### Crystals that contain manganese: maximum atomic spin moments

Calculated with PBE in Quantum ESPRESSO, the maximum atomic spin moments of 12 crystals that contain manganese are summarized in the following table. Prior to these calculations, all structures were relaxed with LDA. Unlike the other columns, the mean atomic mass is obtained from the formula rather than from the calculations.

\begin{tabular}{lrr}
\hline
crystal & max. spin moment of an atom (μB) & mean atomic mass (u) \\
\hline
MnTe (NiAs type) & 2.0 & 91.3 \\
MnZn3Be3Co (P-4m2) & 2.0 & 42.1 \\
MnSe (rock salt) & 3.8 & 67.0 \\
HfTiMn2O6 (R3) & 3.7 & 43.2 \\
MnAuC2O6 (R-3) & 3.4 & 37.2 \\
Mn6ZnAgN2 (P4/mmm) & 2.6 & 53.1 \\
MnZn2Ni (P4/mmm) & 2.6 & 61.1 \\
VMnO4 (Cmmm) & 2.2 & 28.3 \\
La2MnAlO6 (P4/mmm) & 2.7 & 45.6 \\
Sr2TiMnO6 (Fm-3m) & 2.3 & 37.4 \\
Mn6ZnAuN2 (P4/mmm) & 2.6 & 62.0 \\
La2Mn3AuSi4 (P-4m2) & 2.8 & 75.2 \\
\hline
\end{tabular}

For these crystals, knowing the maximum atomic spin moment gives little indication of the mean atomic mass.